Work function and density of states near the Fermi level of films with (010) faces that contain tungsten

For each of 12 films with (010) faces that contain tungsten, we calculated the work function and density of states near the Fermi level with r2SCAN, using the unnamed plane-wave code.

\begin{tabular}{lrrrr}
\hline
crystal & crystal structure & film & work function (eV) & DOS within 0.2 eV of the Fermi level (states/eV per atom) \\
\hline
WMo(010) & Cmmm & 9.0 Å & 4.8 & 0.752 \\
TiW2(010) & Cmmm & 6.7 Å & 4.7 & 1.093 \\
TaW6(010) & Fmmm & 6.7 Å & 4.9 & 0.826 \\
W2Si3Ge(010) & Amm2 & 11.5 Å & 4.3 & 0.478 \\
NbWO4(010) & Cmmm & 3.5 Å & 5.1 & 0.462 \\
TaW3Mo(010) & Fmm2 & 9.0 Å & 4.8 & 0.690 \\
TiW7(010) & Cmmm & 11.2 Å & 4.8 & 0.767 \\
AlWO4(010) & P2\_1/c & 4.5 Å & 4.7 & 0.176 \\
TaW(010) & P2/m & 20.4 Å & 4.8 & 0.772 \\
TiWSi2(010) & – & 8 Å, W at the surface & 4.2 & 0.618 \\
TiWO4(010) & Cmmm & 3.4 Å & 4.6 & 0.635 \\
WP2(010) & C2/m & 4.7 Å & 5.0 & 0.549 \\
\hline
\end{tabular}

At the two ends of the work function range stand NbWO4(010), at the top with 5.1 eV, and TiWSi2(010), at the bottom with 4.2 eV. The work function and the density of states near the Fermi level appear to vary independently here. For the other crystals the mean work function is 4.8 eV, whereas the 4 crystals that contain titanium average 4.6 eV.